We calculate the formation energy and transverse speed of sound of 13 crystals that contain tin with MACE-MPA-0, using MACE, and collect the values in the table below. The calculations do not produce the mean atomic mass. It comes directly from the chemical formula.

```
crystal	formation energy (eV/atom)	mean atomic mass (u)	transverse speed of sound (km/s)
SiSnSe4 (Fmm2)	-0.32	77.1	1.53
Cd2Cu2Ag2GeSnSe8 (C2)	-0.35	86.9	1.60
Ag2AuSn (Pm)	-0.06	132.9	1.16
NaLaSn2O6 (P4/mmm)	-2.23	49.5	3.52
Si3Sn2C (Cm)	0.23	55.6	2.34
MnNi6Sn (P4/mmm)	-0.14	65.7	3.08
Cu2ZnSnS4 (I-42m)	-0.46	54.9	2.39
Si2SnS3O3 (P1)	-1.40	35.5	2.47
GeSnPb5C5 (Cm)	1.18	107.3	1.98
Ti2SnPbO6 (P4mm)	-2.48	51.8	2.53
Sn4Se7S (R3m)	-0.37	88.3	1.91
Mg2Sn (antifluorite)	-0.19	55.8	2.48
Cs4SnO4 (C2/c)	-1.58	79.4	1.28
```

NaLaSn2O6 has the highest transverse speed of sound in the table, at 3.52 km/s, and Ag2AuSn the lowest, at 1.16 km/s. Ranking the crystals by mean atomic mass and by transverse speed of sound gives broadly opposite orders, with a higher mean atomic mass usually meaning a lower transverse speed of sound. Counter to this tendency, the transverse speed of sound of MnNi6Sn (3.08 km/s) is higher than that of Cu2ZnSnS4 (2.39 km/s), even though the mean atomic mass of MnNi6Sn is higher (65.7 u vs 54.9 u).